# Calculated minimum direct gap, surface energy, electron affinity and ionisation energy of films that contain nitrogen

The table below lists the minimum direct gap, surface energy, electron affinity and ionisation energy of 7 films that contain nitrogen, as calculated with PBEsol in VASP.

| crystal | crystal structure | film | minimum direct gap (eV) | surface energy (J/m²) | electron affinity (eV) | ionisation energy (eV) |
|---|---|---|---|---|---|---|
| BN(110) | zinc blende | 3.8 Å | 0.6 | 3.4 | 5.871 | 6.26 |
| Sc3Al2N5(100) | C2/m | 17.6 Å | 0.9 | 3.1 | 3.211 | 4.05 |
| GaAlN2(11-20) | R3m | 7.8 Å | 1.9 | 2.2 | 3.765 | 5.67 |
| MgGeN2(010) | Pna2_1 | 16.6 Å | 2.3 | 1.8 | 3.274 | 5.52 |
| CuSi2N3(110) | Cmc2_1 | 4.7 Å | 2.9 | 1.6 | 2.816 | 5.67 |
| Al2GaB3N6(10-10) | P31m | 12.8 Å | 2.4 | 0.9 | 2.478 | 4.91 |
| Li4NCl(11-20) | R-3m | 5.4 Å | 1.5 | 0.6 | 1.616 | 3.02 |

Of the crystals listed, BN(110) has the highest surface energy, at 3.4 J/m², and Li4NCl(11-20) the lowest, at 0.6 J/m². A larger electron affinity tends to go with a higher surface energy in this table. GaAlN2(11-20) and Sc3Al2N5(100) run against this tendency. Although GaAlN2(11-20) has the larger electron affinity (3.765 eV, compared with 3.211 eV for Sc3Al2N5(100)), its surface energy of 2.2 J/m² is lower than the 3.1 J/m² of Sc3Al2N5(100). Sc3Al2N5(100) and MgGeN2(010) have nearly the same electron affinity (3.211 eV and 3.274 eV), but clearly different values of the surface energy (3.1 J/m² and 1.8 J/m²).